For 6 sheets that contain hafnium I calculated the minimum direct gap, electron affinity and ionisation energy with PBE, using CP2K 2026.2. The results are in the table. The structures were relaxed beforehand with r2SCAN+D3(BJ), not with the method used here.

| crystal | form | minimum direct gap (eV) | electron affinity (eV) | ionisation energy (eV) |
|---|---|---|---|---|
| HfSn3S8 | 2 layers | 1.285 | 6.043 | 6.9 |
| Zr2HfSe6 | single layer | 1.238 | 5.130 | 5.7 |
| HfSeS | single layer | 1.116 | 5.144 | 6.1 |
| Hf3Se5S | 2 layers | 0.939 | 5.072 | 5.8 |
| Hf2TiS6 | 2 layers | 0.630 | 5.702 | 6.3 |
| HfTiS4 | 2 layers | 0.527 | 5.711 | 6.2 |

Of all entries, HfSn3S8 comes out with the largest minimum direct gap (1.285 eV). The smallest minimum direct gap is that of HfTiS4, at 0.527 eV. The minimum direct gap and the electron affinity do not appear to be related in any clear way here. The 3 crystals that contain selenium have a mean minimum direct gap of 1.098 eV, the others one of 0.814 eV.